### Point defects in crystals that contain nickel and their calculated distance to the site's neighbours and change in volume per atom

The table lists the distance to the site's neighbours and change in volume per atom of 12 point defects in crystals that contain nickel, as calculated with EAM in LAMMPS 22 Jul 2025.

| crystal | crystal structure | defect | mean distance to neighbours (Å) | change in volume (%) |
|---|---|---|---|---|
| Zr2Ni | I4/mcm | 25% Cu, +1.2% biaxial strain in the (001) plane | 2.719 | 0.28 |
| Ta2Ni | I4/mcm | Pt-doped, cell of 24 atoms | 2.664 | 1.84 |
| CoNi3PdPt3 | P-4m2 | 8.33% Cu | 2.652 | −1.03 |
| ZrNi3 | P6_3/mmc | Cu-doped, cell of 24 atoms | 2.630 | 0.40 |
| Fe3Ni4Pd3Pt2 | P2/m | 12.5% Cu | 2.612 | 0.20 |
| NiCu9Pt2 | P4/mmm | 11.1% Au | 2.608 | 3.99 |
| FeNi3 | Cu3Au type | Zr-doped, cell of 32 atoms | 2.583 | 1.12 |
| FeNi | P4/mmm | Au-doped, cell of 32 atoms | 2.581 | 1.48 |
| Ni3Pt2 | C2/m | Fe-doped, cell of 30 atoms | 2.575 | 0.08 |
| Fe3Co2Ni7 | Pmmm | 7.14% Au | 2.561 | 2.14 |
| Fe5Co2Ni3 | P2/m | 20% Pt | 2.545 | 0.66 |
| Ni3Pt | Cu3Au type | Fe-doped, cell of 32 atoms | 2.531 | 0.11 |

The change in volume per atom ranges from −1.03 % for CoNi3PdPt3 with 8.33% Cu to 3.99 % for NiCu9Pt2 with 11.1% Au. Knowing the distance to the site's neighbours of a crystal in this table gives no clear indication of its change in volume per atom. Although the distance to the site's neighbours of Fe3Ni4Pd3Pt2 with 12.5% Cu (2.612 Å) is close to that of NiCu9Pt2 with 11.1% Au (2.608 Å), their change in volume per atom differs clearly: 0.20 % against 3.99 %.